We ran PBEsol+U calculations in VASP for 11 crystals that contain chromium, and the table gives their volume per atom, band gap and density. The column for mean atomic mass is taken from the formula, not from the calculations.

| crystal | structure | mean atomic mass (u) | volume per atom (Å³) | band gap (eV) | density (g/cm³) |
|---|---|---|---|---|---|
| Cr2CdSe4 | spinel | 76 | 22.528 | 0.287 | 5.61 |
| MgCr4CdSe8 | F-43m | 70 | 22.291 | 0.375 | 5.20 |
| LiCrAsI | P3m1 | 65 | 21.599 | 0.000 | 5.01 |
| MgCr2Se4 | spinel | 63 | 22.041 | 0.563 | 4.78 |
| CrPbO3 | cubic perovskite | 61 | 11.401 | 0.000 | 8.95 |
| NaCrSe2 | R-3m | 58 | 20.758 | 0.461 | 4.66 |
| LiCrAsBr | P3m1 | 53 | 19.345 | 0.000 | 4.59 |
| CrIn6O12 | R-3 | 49 | 11.954 | 1.006 | 6.82 |
| CaLa2CrO6 | R-3 | 47 | 12.993 | 0.000 | 5.95 |
| LiCrAsCl | P3m1 | 42 | 17.930 | 0.000 | 3.92 |
| CaY2CrO6 | R-3 | 37 | 12.575 | 0.000 | 4.83 |

Of all entries, Cr2CdSe4 has the largest volume per atom (22.528 Å³) and CrPbO3 the smallest volume per atom (11.401 Å³). In most pairs, the crystal with the higher mean atomic mass also has the larger volume per atom. CrPbO3 and LiCrAsCl go against this. The mean atomic mass is 61 u for CrPbO3 and 42 u for LiCrAsCl, while the volume per atom is 11.401 Å³ for CrPbO3 and 17.930 Å³ for LiCrAsCl, so CrPbO3 has the smaller volume per atom despite its higher mean atomic mass.